## Volume per atom and product of resistivity and mean free path for a set of crystals that contain iron

We calculated the volume per atom and product of resistivity and mean free path of 6 crystals that contain iron. The method was PBEsol, and the program was VASP. The results fill the table below.

```
crystal     structure  volume per atom (Å³)  resistivity × mean free path (×10⁻¹⁶ Ω m²)
Fe3Cu      Cu3Au type                10.866                                       6.296
FeCu3      Cu3Au type                11.497                                       8.187
TiV2Fe3         P-3m1                11.729                                       8.284
Fe2Ni    antifluorite                13.104                                       7.545
FeCoPt2         I-4m2                13.171                                       9.136
FePt         I4_1/amd                13.446                                       8.974
```

Crystals with a larger product of resistivity and mean free path mostly have a larger volume per atom as well. The rule is not strict, though. The tendency does not hold for FeCu3 and Fe2Ni. With 8.187 ×10⁻¹⁶ Ω m² against 7.545 ×10⁻¹⁶ Ω m², FeCu3 has the larger product of resistivity and mean free path, but with 11.497 Å³ against 13.104 Å³, its volume per atom is smaller. FePt has the largest volume per atom in the table, at 13.446 Å³. Fe3Cu has the smallest, at 10.866 Å³.